**Calculated maximum shift of a host atom and maximum gap near the Fermi level for point defects in crystals that contain nitrogen**

The table lists maximum shift of a host atom and maximum gap near the Fermi level for 6 point defects in crystals that contain nitrogen, calculated with r2SCAN in VASP 6.6.1.

| crystal | crystal structure | defect | max. shift of a host atom (Å) | max. gap near the Fermi level (eV) |
|---|---|---|---|---|
| Sc3GaN4 | P4/mmm | N vacancy (next to 4 Ga and 2 Sc), cell of 31 atoms | 0.536 | 0.385 |
| Si3Ge3N8 | Pm | Ge vacancy (site 2 of 3), cell of 27 atoms | 0.358 | 1.944 |
| Hf3Si3N8 | C2 | N vacancy (site 3 of 4), cell of 27 atoms | 0.223 | 1.326 |
| Mg2AlIN2 | I-4m2 | Mg-on-Al antisite, cell of 30 atoms | 0.184 | 2.802 |
| Al2InN3 | P3m1 | F interstitial, cell of 37 atoms | 0.139 | 1.868 |
| Ge2SiN4 | P2_1/m | Si-on-Ge antisite (site 1 of 2), cell of 28 atoms | 0.084 | 3.454 |

Where the maximum shift of a host atom is larger, the maximum gap near the Fermi level is mostly smaller. One exception is the Ge vacancy in Si3Ge3N8 compared with the N vacancy in Hf3Si3N8: its maximum shift of a host atom is larger (0.358 Å against 0.223 Å), but its maximum gap near the Fermi level is larger (1.944 eV against 1.326 eV).